### Computed elastic constant C33 and band gap, crystals that contain tellurium

Calculated values of elastic constant C33 and band gap follow for 9 crystals that contain tellurium. Method: PBEsol. Program: the unnamed code. Calculations with PBEsol usually give band gaps below the measured ones.

```
crystal,structure,C33 (GPa),band gap (eV)
Al2CdTe4,P-42m,43.8,1.45
Mg4ZnCd3Te8,R3m,63.8,1.26
Zn5Te4Se,R3m,97.1,0.68
Zn3Te2Se,P3m1,100.3,0.54
Cd5Te4Se,R3m,69.7,0.35
ZnInAsTe,R3m,96.5,0.23
ThGeTe,I4/mmm,123.6,0.00
ZrTe,NiAs type,210.1,0.00
Hg5Te4Se,R3m,71.2,0.00
```

Crystals with a higher elastic constant C33 mostly have a smaller band gap. Not every pair follows the tendency. Zn3Te2Se has a higher elastic constant C33 than Hg5Te4Se (100.3 GPa and 71.2 GPa), but its band gap is larger (0.54 eV and 0.00 eV).

Zn5Te4Se is another exception. It has the higher elastic constant C33 (97.1 GPa against 69.7 GPa for Cd5Te4Se), yet its band gap is larger, at 0.68 eV against 0.35 eV. The 3 crystals that contain cadmium have a mean elastic constant C33 of 59.1 GPa. The others average 116.5 GPa.